Calculated surface energy, density of states near the Fermi level and work function of films with (0001) faces

For 12 films with (0001) faces, surface energy, density of states near the Fermi level and work function were computed at the PBEsol level using VASP and are summarized in the table.

```
crystal          crystal structure    film  surface energy (J/m²)  DOS within 0.2 eV of the Fermi level (states/eV per atom)  work function (eV)
Y(0001)                        hcp   8.4 Å                   1.09                                                      2.186                3.37
In(0001)                  P6_3/mmc   8.1 Å                   0.39                                                      0.509                3.98
Ga4In2Au3(0001)              P-3m1  10.8 Å                   0.66                                                      0.357                4.05
NbSi2(0001)                 P6_222  10.9 Å                   2.54                                                      0.753                4.12
ZnAlGa(0001)                  R-3m  20.6 Å                   0.68                                                      0.315                4.26
Zr(0001)                       hcp  12.8 Å                   1.75                                                      1.251                4.31
ZrTi3(0001)               P6_3/mmc   9.4 Å                   1.99                                                      1.607                4.40
Nb3Te4(0001)                P6_3/m   9.0 Å                   1.02                                                      0.934                4.43
Cu3Sn(0001)               P6_3/mmc   8.5 Å                   1.11                                                      0.283                4.53
Ru3W(0001)                P6_3/mmc   8.6 Å                   2.82                                                      1.022                4.84
Ta2Co9W(0001)                 R-3m  18.4 Å                   3.13                                                      1.192                5.00
CoNi3(0001)               P6_3/mmc   6.0 Å                   2.27                                                      1.501                5.21
```

The surface energy ranges from 0.39 J/m² for In(0001) to 3.13 J/m² for Ta2Co9W(0001). In most cases the work function is larger where the surface energy is higher. Compared with Nb3Te4(0001), NbSi2(0001) has a higher surface energy (2.54 J/m² against 1.02 J/m²), while its work function is smaller (4.12 eV against 4.43 eV). A further deviation occurs for Y(0001) and Ga4In2Au3(0001). With surface energy values of 1.09 J/m² and 0.66 J/m², Y(0001) has the higher surface energy, yet its work function (3.37 eV) is smaller than that of Ga4In2Au3(0001) (4.05 eV). Despite similar surface energy (1.09 J/m² for Y(0001), 1.11 J/m² for Cu3Sn(0001)), the work function differs markedly: 3.37 eV against 4.53 eV.